**Computed density of states near the Fermi level and defect formation energy for point defects in crystals that contain copper**

All values in the table were calculated with PBEsol in VASP and give the density of states near the Fermi level and defect formation energy of 15 point defects in crystals that contain copper.

| crystal | crystal structure | defect | DOS within 0.4 eV of the Fermi level (states/eV per atom) | defect formation energy (eV) |
|---|---|---|---|---|
| Al4NiCuW2 | P4/mmm | Ni vacancy, cell of 31 atoms | 0.7 | 1.89 |
| Al7Cu | P2/m | Cu-on-Al antisite (site 5 of 5), cell of 32 atoms | 0.4 | −0.26 |
| LuCu5 | I-4m2 | Cu vacancy (16-fold site), −2% biaxial strain in the (001) plane, cell of 23 atoms | 0.5 | 1.39 |
| AlGaCu | half-Heusler | Cu-on-Ga antisite, cell of 24 atoms | 0.3 | 0.54 |
| Al2CuRu | Amm2 | Cu-on-Al antisite (next to 6 Cu and 2 Ru), cell of 24 atoms | 0.4 | 0.88 |
| LaCu5 | P6/mmm | Cu interstitial, cell of 37 atoms | 0.5 | 1.53 |
| Cu | hcp | N interstitial, cell of 37 atoms | 0.3 | 1.59 |
| TiAl8Cu2Rh | P422 | O interstitial, cell of 25 atoms | 0.4 | −4.05 |
| AlCuTe2 | P-3m1 | Te-on-Cu antisite, cell of 36 atoms | 0.2 | 1.24 |
| CsCu4S3 | P4/mmm | Cu vacancy, cell of 31 atoms | 0.5 | 0.39 |
| CoCu | WC type | Cu-on-Co antisite, cell of 36 atoms | 1.0 | 0.26 |
| SrCu2As2 | I4/mmm | As-on-Cu antisite, cell of 25 atoms | 0.3 | 1.44 |
| TiAl2Cu | P4/mmm | Ti vacancy, cell of 31 atoms | 0.5 | 1.95 |
| ZrTaCu | I4mm | Ta-on-Zr antisite, cell of 27 atoms | 0.9 | 0.30 |
| CuSe2 | Pnnm | Se interstitial, cell of 25 atoms | 0.4 | 1.97 |

Among these crystals, the Se interstitial in CuSe2 has the highest defect formation energy, at 1.97 eV, and the O interstitial in TiAl8Cu2Rh the lowest defect formation energy, at −4.05 eV. The defect formation energy and the density of states near the Fermi level show no clear relation in this table. The defects considered are neutral, and the pure elements serve as the reservoirs for exchanged atoms.